The band gaps of 6 crystals of space group Imm2 were obtained from PBE+D3 calculations performed with GPAW 26.7.0 and are collected in the table. The crystal structures had been relaxed beforehand with r2SCAN. Unlike the other quantities, the mean atomic mass follows from the composition alone and was not obtained from the calculations.

```
crystal     mean atomic mass (u)  band gap (eV)
BiSbTe2Se                  133.0            0.0
SbAsTe2Se                  106.2            0.0
Al2GaSb2As                  73.7            0.6
Zn2CdHg2S5                  80.5            0.7
MgZn2O3                     33.8            1.5
NaNO2                       17.2            2.4
```

Averaged over the 3 crystals that contain antimony, the band gap is 0.2 eV. For the remaining crystals, the average is 1.5 eV. Crystals with a higher mean atomic mass tend to have a smaller band gap. Zn2CdHg2S5 goes against this: its mean atomic mass is higher than that of Al2GaSb2As (80.5 u against 73.7 u), yet its band gap is larger (0.7 eV against 0.6 eV). As a rule, smaller band gaps are calculated with PBE+D3 than are measured.